The following table reports calculated minimum direct gap, ionisation energy and electron affinity for 11 films that contain arsenic, obtained with LDA in VASP 6.6.1. The structures entering the calculations were taken from an earlier relaxation with PBEsol.

| crystal | crystal structure | film | minimum direct gap (eV) | ionisation energy (eV) | electron affinity (eV) |
|---|---|---|---|---|---|
| CdGeAs2(110) | I-42d | 8.4 Å | 0.77 | 5.163 | 4.7 |
| Ga3AsP2(100) | I-4m2 | 5.8 Å | 0.71 | 5.372 | 5.2 |
| Ga2SbAs(11-20) | R3m | 8.3 Å | 0.84 | 4.912 | 4.2 |
| GaAlAs2(11-20) | P3m1 | 16.0 Å | 1.09 | 5.296 | 4.3 |
| AlIn2AsP2(11-20) | P3m1 | 8.2 Å | 1.36 | 5.454 | 4.3 |
| AlIn2As3(010) | Imm2 | 6.3 Å | 0.88 | 5.194 | 4.8 |
| Al4SbAs2P(010) | Cm | 10.2 Å | 0.85 | 5.406 | 4.8 |
| Al2AsP(100) | Pmn2_1 | 7.9 Å | 1.20 | 5.745 | 4.6 |
| AlInBAs3(100) | Imm2 | 3.8 Å | 0.56 | 4.670 | 4.1 |
| Na3AsS4(001) | I-43m | 17.5 Å | 1.49 | 6.096 | 4.6 |
| GaAs(11-20) | wurtzite | 8.0 Å | 1.42 | 5.386 | 4.1 |

For the majority of entries, a crystal whose minimum direct gap is larger than that of another also has a higher ionisation energy. Comparing Ga2SbAs(11-20) and Ga3AsP2(100) shows a deviation from this behaviour, since Ga2SbAs(11-20) combines a larger minimum direct gap (0.84 eV against 0.71 eV) with an ionisation energy that is lower (4.912 eV against 5.372 eV). With a minimum direct gap of 1.49 eV, Na3AsS4(001) stands at the upper end of the range, while AlInBAs3(100), at 0.56 eV, marks the lower end.